**Calculated Debye temperature and longitudinal speed of sound for crystals of three elements**

Below are the calculated Debye temperature and longitudinal speed of sound of 9 crystals of three elements. The calculations used PET-OMat-S as implemented in UPET. The mean atomic mass is not a result of the calculations, but follows directly from the chemical formula.

| crystal | structure | elastic Debye temperature (K) | mean atomic mass (u) | longitudinal speed of sound (km/s) |
|---|---|---|---|---|
| Si4GeC5 | P3m1 | 1007.8 | 24.50 | 10.72 |
| TaCoCu | Imma | 356.2 | 101.14 | 4.83 |
| CoCuRu | Imm2 | 414.3 | 74.52 | 5.30 |
| Ta2MoSi6 | Immm | 555.0 | 69.60 | 6.73 |
| Ni2BC | Cc | 420.7 | 35.05 | 5.25 |
| Al4As3P | Cm | 413.6 | 45.46 | 6.14 |
| CoCu2Ag | R-3m | 309.2 | 73.47 | 4.54 |
| YbNiSb | half-Heusler | 305.4 | 117.83 | 4.31 |
| FeCoNi | Imm2 | 423.1 | 57.82 | 5.50 |

In Debye temperature, the table spans from YbNiSb, at 305.4 K, up to Si4GeC5, at 1007.8 K. Crystals with a higher longitudinal speed of sound tend to have a higher Debye temperature as well, though not in every case. A departure from this pattern is seen for Al4As3P and Ni2BC. Their longitudinal speeds of sound are 6.14 km/s and 5.25 km/s, so Al4As3P has the higher longitudinal speed of sound, but the Debye temperatures are 413.6 K and 420.7 K, so the Debye temperature of Al4As3P is lower.